**Calculated values of maximum gap near the Fermi level and maximum atomic spin moment for point defects in crystals that contain sulfur**

We calculate the maximum gap near the Fermi level and maximum atomic spin moment of 13 point defects in crystals that contain sulfur with r2SCAN+rVV10 in the unnamed code, and the table below gives the results. All structures have already been relaxed with r2SCAN, and we use them as they are.

```
crystal    crystal structure                        defect  max. gap near the Fermi level (eV)  max. spin moment of an atom (μB)
Ga2S3                     Cc    Hg-doped, cell of 40 atoms                               2.048                              0.35
Rb2MnS2                 Ibam   S vacancy, cell of 29 atoms                               0.899                              4.24
KAuS                    Cmcm     P-doped, cell of 24 atoms                               1.412                              0.29
Na3SbSeS3                R3m    Mo-doped, cell of 32 atoms                               1.387                              0.59
Na2SO4                  Fddd     N-doped, cell of 28 atoms                               3.432                              0.46
MnS                     R-3m   S vacancy, cell of 27 atoms                               1.071                              4.32
CdS                 wurtzite    Au-doped, cell of 36 atoms                               1.074                              0.24
NaCrS2                  R-3m  Cr vacancy, cell of 27 atoms                               1.344                              2.63
InAg2BiS4             Pmn2_1    Sn-doped, cell of 32 atoms                               0.700                              0.12
ZnCu2GeS4              I-42m                         5% Cl                               0.340                              0.20
In2S3                   R-3c    Fe-doped, cell of 40 atoms                               1.026                              3.87
BaLi2GeS4              I-42m  Ba vacancy, cell of 31 atoms                               2.694                              0.12
CsCrS2                  R-3m     P-doped, cell of 28 atoms                               0.716                              2.88
```

N-doped Na2SO4 has the largest maximum gap near the Fermi level in the table, 3.432 eV, and ZnCu2GeS4 with 5% Cl has the smallest maximum gap near the Fermi level, 0.340 eV. We find no clear link between maximum gap near the Fermi level and maximum atomic spin moment here. The mean maximum gap near the Fermi level comes to 2.054 eV for the 3 crystals that contain sodium and to 1.198 eV for the others.